The table below lists the Poisson's ratio and bulk modulus of 10 crystals of space group P3m1, which we calculate with Stillinger-Weber in LAMMPS. The mean atomic mass is not a calculated result. It follows from the formula.

| crystal | Poisson's ratio | bulk modulus (GPa) | mean atomic mass (u) |
|---|---|---|---|
| Zn2Cd2TeSe2S | 0.29 | 66.9 | 84 |
| Cd4TeSeS2 | 0.26 | 53.1 | 90 |
| Zn5HgSe3S3 | 0.32 | 75.9 | 72 |
| Cd8Te3Se4S | 0.27 | 49.1 | 102 |
| Cd3TeS2 | 0.26 | 53.1 | 88 |
| Zn2HgSeS2 | 0.35 | 77.1 | 79 |
| CdHg3TeS3 | 0.33 | 58.3 | 117 |
| Zn4Hg2SeS5 | 0.36 | 81.3 | 75 |
| Zn8Se3S5 | 0.34 | 84.8 | 58 |
| Zn3TeS2 | 0.34 | 105.7 | 65 |

A mean Poisson's ratio of 0.28 holds for the 5 crystals that contain cadmium, against 0.34 for the remaining ones. As a rule, where the Poisson's ratio is higher, the bulk modulus is higher too. The tendency does not hold for Zn4Hg2SeS5 and Zn3TeS2. With 0.36 against 0.34, Zn4Hg2SeS5 has the higher Poisson's ratio, yet its bulk modulus (81.3 GPa) is lower than that of Zn3TeS2 (105.7 GPa).